# Results for crystals that contain cobalt: mean nearest-neighbour distance and net spin moment per atom

So far I have finished 18 crystals that contain cobalt. The table shows their mean nearest-neighbour distance and net spin moment per atom, all calculated with PBEsol in VASP.

| crystal | mean nearest-neighbour distance (Å) | net moment per atom (μB) |
|---|---|---|
| MgCdCoO3 (P3m1) | 2.01 | 0.51 |
| Ba2FeCoO6 (Fm-3m) | 2.10 | 0.62 |
| FeCoO2 (R-3m) | 2.10 | 1.69 |
| CoSe2 (Pa-3) | 2.37 | 0.00 |
| CoNi (CsCl type) | 2.39 | 1.13 |
| Mn2GaCo4Si (P4/nmm) | 2.40 | 1.13 |
| MnFe5Co4 (P4/mmm) | 2.42 | 2.08 |
| Fe3Co (Pmma) | 2.42 | 2.26 |
| Co2Pd2SiGe (P-6m2) | 2.43 | 0.17 |
| Mn4Co3Ni (P4/mmm) | 2.44 | 2.07 |
| Co4Rh (R-3m) | 2.45 | 1.43 |
| Ti5Co11 (P4mm) | 2.45 | 0.41 |
| CoNi2Pt2 (Imm2) | 2.45 | 0.77 |
| MnCoNi5Pt (Immm) | 2.47 | 1.09 |
| Al2CoCu2 (R3m) | 2.50 | 0.18 |
| FeCo3Ni3Pt (C2/m) | 2.50 | 1.24 |
| Co2Ni2PdPt3 (Amm2) | 2.60 | 0.82 |
| Al6CoAg4Pt (P4/mmm) | 2.66 | 0.04 |

- The values of net spin moment per atom do not follow the mean nearest-neighbour distance in any obvious way.
- I find the largest mean nearest-neighbour distance for Al6CoAg4Pt, at 2.66 Å, and the smallest mean nearest-neighbour distance for MgCdCoO3, at 2.01 Å.
- Mn2GaCo4Si and Fe3Co have nearly the same mean nearest-neighbour distance (2.40 Å and 2.42 Å), yet their net spin moment per atom differs clearly, at 1.13 μB against 2.26 μB.